## Worked example with sheets that contain iodine: minimum direct gap, ionisation energy and electron affinity

In this example, GPAW and HSE06@PBE were used to calculate the minimum direct gap, ionisation energy and electron affinity for 14 sheets that contain iodine, and the results are collected in the table below. These calculations start from structures that had already been relaxed with r2SCAN+D3(BJ).

```
crystal           form  minimum direct gap (eV)  ionisation energy (eV)  electron affinity (eV)
CdI2          3 layers                    3.328                   6.853                   3.710
SbI3      single layer                    2.991                   6.497                   3.676
SnPbI6        2 layers                    1.525                   6.606                   5.151
PbI2          3 layers                    3.011                   6.697                   3.687
MgI2          3 layers                    4.866                   6.966                   2.406
BiIO          3 layers                    2.672                   6.828                   4.527
NbI2O         3 layers                    1.821                   5.484                   3.811
LaIO          2 layers                    5.267                   7.141                   1.875
BiI3          2 layers                    3.205                   6.896                   3.714
Cd2I3Cl       2 layers                    2.961                   6.888                   3.927
HgI2          5 layers                    2.176                   6.564                   4.388
MgZnI4    single layer                    3.277                   6.832                   3.858
ZnI2          3 layers                    3.511                   6.592                   3.093
Mg4I5Br3  single layer                    4.716                   7.046                   2.330
```

One trend stands out: when the electron affinity is larger, the minimum direct gap is in most cases smaller. Looking closely, MgZnI4 and SbI3 do not fit the pattern. The electron affinity is 3.858 eV for MgZnI4 and 3.676 eV for SbI3, while the minimum direct gap is 3.277 eV for MgZnI4 and 2.991 eV for SbI3, so the minimum direct gap of MgZnI4 is larger. Likewise, comparing BiIO and NbI2O shows that the tendency does not always hold. The electron affinity is larger for BiIO (4.527 eV) than for NbI2O (3.811 eV), but the minimum direct gap is larger for BiIO (2.672 eV) than for NbI2O (1.821 eV). Among these crystals, LaIO has the largest minimum direct gap (5.267 eV). The smallest value, 1.525 eV, is found for SnPbI6. Splitting the table into two groups helps. Those that contain magnesium, 3 crystals in all, average 4.286 eV in minimum direct gap, compared with 2.952 eV for the rest.